The following table gives 9 point defects in crystals that contain phosphorus together with their distance to the site's neighbours and change in volume per atom, as obtained from SevenNet-0 calculations run in SevenNet 0.13.0.

| crystal | crystal structure | defect | mean distance to neighbours (Å) | change in volume (%) |
|---|---|---|---|---|
| AlIn5P6 | P-4m2 | Te-doped, cell of 24 atoms | 2.863 | 3.17 |
| In2SbP | R3m | 25% Sn | 2.814 | 1.87 |
| InP | rock salt | O-doped, cell of 32 atoms | 2.764 | 0.37 |
| Al4Ga2As3P3 | Pm | Te-doped, cell of 24 atoms | 2.673 | 1.62 |
| In3AsP2 | Imm2 | 11.1% Si | 2.590 | 0.11 |
| GaInP2 | Cm | 12.5% Sn | 2.567 | 0.09 |
| AlGa2In2P5 | R3m | Hf-doped, cell of 30 atoms | 2.489 | -0.17 |
| RuP2 | Pnnm | Mn-doped, cell of 24 atoms | 2.321 | -0.94 |
| GaAlP2 | P-4m2 | B-doped, cell of 24 atoms | 2.058 | -4.44 |

Te-doped AlIn5P6 stands out with the largest change in volume per atom in the table (3.17 %), while the smallest change in volume per atom belongs to B-doped GaAlP2 (-4.44 %). Crystals with a larger distance to the site's neighbours tend to have a larger change in volume per atom as well, although the trend is not strict.

O-doped InP and Te-doped Al4Ga2As3P3 are an example that does not fit. Although the distance to the site's neighbours of O-doped InP is larger (2.764 Å, versus 2.673 Å for Te-doped Al4Ga2As3P3), its change in volume per atom is smaller (0.37 %, versus 1.62 %). The 6 crystals that contain indium have a mean change in volume per atom of 0.91 %, while the rest average -1.25 %.